Table: formation energy, maximum atomic spin moment and band gap of crystals of space group Cmmm that contain fluorine

This entry records the formation energy, maximum atomic spin moment and band gap of 9 crystals of space group Cmmm that contain fluorine. The values came from PBEsol calculations run in VASP. Unlike the other columns, the mean atomic mass followed directly from the formula.

```
crystal	formation energy (eV/atom)	max. spin moment of an atom (μB)	band gap (eV)	mean atomic mass (u)
InCuF4	-1.9146	0.157	0.00	42.39
MnZnCl2F2	-1.6229	4.421	0.72	38.20
FeNiF4	-1.7598	3.783	0.00	31.75
MnCoF4	-1.9640	4.479	0.00	31.64
MnFeF4	-2.0578	4.499	0.00	31.13
MnNF	-0.8501	3.256	0.00	29.31
MgCoF4	-2.5949	2.684	0.23	26.54
NaCoF4	-2.0997	3.083	0.40	26.32
Mg3CoF8	-3.0835	2.684	0.47	23.65
```

The table showed a tendency for the formation energy to be higher in crystals whose mean atomic mass was higher. Against this tendency, the formation energy of InCuF4 (-1.9146 eV/atom) was lower than that of MnNF (-0.8501 eV/atom), even though InCuF4 had the higher mean atomic mass (42.39 u against 29.31 u). The 4 crystals that contain cobalt had a mean formation energy of -2.4355 eV/atom. The others had a mean of -1.6410 eV/atom. Of the crystals in the table, MnNF had the highest formation energy (-0.8501 eV/atom) and Mg3CoF8 the lowest formation energy (-3.0835 eV/atom). The band gaps were calculated with PBEsol, which usually gives smaller values than measurement.